The values of maximum atomic spin moment and band gap shown here for 8 crystals that contain oxygen were obtained from calculations with mBEEF, run in VASP 6.6.1. The calculations start from structures that had previously been relaxed with r2SCAN.

| crystal | structure | max. spin moment of an atom (μB) | band gap (eV) |
|---|---|---|---|
| SrCuO2 | Cmcm | 0.6 | 0.0 |
| Ti3WO8 | Immm | 0.9 | 0.0 |
| SrMnO2 | P4/mmm | 2.8 | 0.0 |
| VO2 | rutile | 1.2 | 0.0 |
| TaFePb2O6 | Pmm2 | 4.1 | 0.2 |
| SrFeO2 | P4/mmm | 3.5 | 0.8 |
| SrCrO2 | P4/mmm | 3.4 | 1.0 |
| Ba2NbFeO6 | Fm-3m | 4.1 | 1.1 |

In most pairs of crystals, the one with the larger maximum atomic spin moment also has the larger band gap. A departure from this pattern is seen for TaFePb2O6 and SrCrO2. Their maximum atomic spin moments are 4.1 μB and 3.4 μB, so TaFePb2O6 has the larger maximum atomic spin moment, but the band gaps are 0.2 eV and 1.0 eV, so the band gap of TaFePb2O6 is smaller. Among the 3 crystals that contain iron, the band gap averages 0.7 eV. For the remaining crystals, the average is 0.2 eV.